Table of band gaps for crystals of three elements

For 10 crystals of three elements, the band gaps were calculated with PBE0 in VASP. The results are listed in the table below. The structures used here come from an earlier relaxation with PBE+D3(BJ). The mean atomic mass is obtained from the formula alone and is not an outcome of the calculations.

| crystal | structure | mean atomic mass (u) | band gap (eV) |
|---|---|---|---|
| Pt3Se4S2 | C2/m | 107.2 | 0.6 |
| Ga3InTe4 | P3m1 | 104.3 | 1.5 |
| Hf2Se3S | P-3m1 | 104.3 | 1.6 |
| GaIn3Se4 | P3m1 | 91.3 | 1.8 |
| GaInSe2 | P-6m2 | 85.6 | 2.0 |
| GaInS2 | P-6m2 | 62.2 | 2.6 |
| MgHgI4 | P2_1/m | 122.1 | 3.3 |
| LiAlBr4 | Cmmm | 58.9 | 4.3 |
| MgCd2Cl6 | P-31m | 51.3 | 5.9 |
| MgZnCl4 | C2/m | 38.6 | 6.7 |

With some exceptions, the crystals with higher mean atomic masses are those with smaller band gaps. Compare MgHgI4 (mean atomic mass 122.1 u, band gap 3.3 eV) with GaIn3Se4 (mean atomic mass 91.3 u, band gap 1.8 eV). The mean atomic mass is higher for MgHgI4, but the band gap is larger, contrary to the tendency. Among the 3 crystals that contain magnesium, the band gap averages 5.3 eV, and among the others it averages 2.1 eV.